Table of densities of states near the Fermi level for crystals that contain tellurium

For 7 crystals that contain tellurium, the table gives the densities of states near the Fermi level as calculated with PBE in CP2K. All structures come from a prior relaxation with PBEsol. The column for mean atomic mass comes from the formula alone.

```
crystal    structure  mean atomic mass (u)  DOS within 0.2 eV of the Fermi level (states/eV per atom)
Mg2CdWTe6      Fm-3m                   111                                                      0.990
Zr6FeTe2       P-62m                    95                                                      0.830
LiTiTe2        P-3m1                    78                                                      0.454
In3TeSeS        P3m1                    97                                                      0.426
Mn2Cd3Te5       R-3m                   109                                                      0.345
YGaTe2H2        Pmm2                    69                                                      0.196
Al4TeSeS2       Fmm2                    47                                                      0.104
```

In most cases, a higher mean atomic mass goes together with a higher density of states near the Fermi level. The tendency does not hold for Mn2Cd3Te5 and Zr6FeTe2. With 109 u against 95 u, Mn2Cd3Te5 has the higher mean atomic mass, yet its density of states near the Fermi level (0.345 states/eV per atom) is lower than that of Zr6FeTe2 (0.830 states/eV per atom). The table places Mg2CdWTe6 at one end of the density of states near the Fermi level range, with 0.990 states/eV per atom, and Al4TeSeS2 at the other, with 0.104 states/eV per atom.